## Calculated transverse speed of sound, shear modulus, lattice parameter c and longitudinal speed of sound for crystals of space group Cc

The table below covers 6 crystals of space group Cc and gives the transverse speed of sound, shear modulus, lattice parameter c and longitudinal speed of sound of each. Stillinger-Weber calculations in LAMMPS supply every value.

```
crystal     transverse speed of sound (km/s)  shear modulus (GPa)  c (Å)  longitudinal speed of sound (km/s)
Hg2SeS                                  1.63                 21.3   8.08                                 3.3
Zn4Te3S                                 2.29                 28.3   8.04                                 4.6
ZnCdHgTe3                               1.64                 17.8   7.77                                 3.2
ZnHg2Te3                                1.47                 16.1   7.75                                 3.0
Zn3CdHgTe5                              1.73                 18.8   7.66                                 3.4
ZnCd3HgSe5                              2.14                 28.3   7.31                                 3.9
```

As a rule, though not without exceptions, the transverse speed of sound is higher where the longitudinal speed of sound is higher. Compare Hg2SeS with ZnCdHgTe3: Hg2SeS has a higher longitudinal speed of sound (3.3 km/s against 3.2 km/s), and still its transverse speed of sound is lower (1.63 km/s against 1.64 km/s). ZnHg2Te3 shows the lowest longitudinal speed of sound (3.0 km/s), while Zn4Te3S shows the highest (4.6 km/s).